**Table of volume per atom and density for crystals of space group P2_1/c**

The volume per atom and density of 8 crystals of space group P2_1/c are listed below. They were computed with MACE, using MACE-MPA-0+D3(BJ). The mean atomic mass depends only on the formula, not on the calculations.

<table>
<tr><th>crystal</th><th>mean atomic mass (u)</th><th>volume per atom (Å³)</th><th>density (g/cm³)</th></tr>
<tr><td>Se</td><td>79.0</td><td>31.33</td><td>4.185</td></tr>
<tr><td>BaPSe3</td><td>81.0</td><td>28.68</td><td>4.692</td></tr>
<tr><td>CsBSe3</td><td>76.1</td><td>28.24</td><td>4.476</td></tr>
<tr><td>LiScTe4</td><td>93.7</td><td>27.45</td><td>5.669</td></tr>
<tr><td>SiS2</td><td>30.7</td><td>23.20</td><td>2.200</td></tr>
<tr><td>As2S3</td><td>49.2</td><td>22.50</td><td>3.631</td></tr>
<tr><td>NaHSO4</td><td>17.2</td><td>11.91</td><td>2.391</td></tr>
<tr><td>Na2Be2O3</td><td>16.0</td><td>9.04</td><td>2.938</td></tr>
</table>

The density of LiScTe4 is 5.669 g/cm³, the highest in the table. The density of SiS2 is 2.200 g/cm³, the lowest. The mean atomic mass and the density tend to rise together. Where the mean atomic mass is higher, the density is mostly higher too.

The tendency fails for SiS2 and Na2Be2O3. Of the two, SiS2 has the higher mean atomic mass, with 30.7 u against 16.0 u. But the density of SiS2 is lower: 2.200 g/cm³ against 2.938 g/cm³. The lower density of SiS2 comes from the room its atoms take up. The volume per atom is 23.20 Å³, against 9.04 Å³ for Na2Be2O3. The heavier atoms of SiS2 do not offset this.